For 7 single layers the table gives in-plane Young's modulus and mean nearest-neighbour distance. The numbers were calculated with PET-MAD-S 1.6, run in UPET 0.3.1.

```
crystal   in-plane Young's modulus (N/m)  mean nearest-neighbour distance (Å)
NiO                               129.03                                1.880
BAs                               120.94                                1.941
MgO                               115.48                                1.986
Sc2GeTe4                           90.68                                2.853
Zr2SeS3                            65.13                                2.590
GeSnI2F2                           53.32                                2.688
PbTe                               34.86                                2.974
```

In-plane Young's modulus and mean nearest-neighbour distance roughly move against each other: where the in-plane Young's modulus is higher, the mean nearest-neighbour distance is mostly smaller. Compare Sc2GeTe4 and Zr2SeS3. The in-plane Young's modulus of Sc2GeTe4 is higher (90.68 N/m against 65.13 N/m), but its mean nearest-neighbour distance is larger (2.853 Å against 2.590 Å). Looking at mean nearest-neighbour distance, the range runs from 1.880 Å for NiO up to 2.974 Å for PbTe.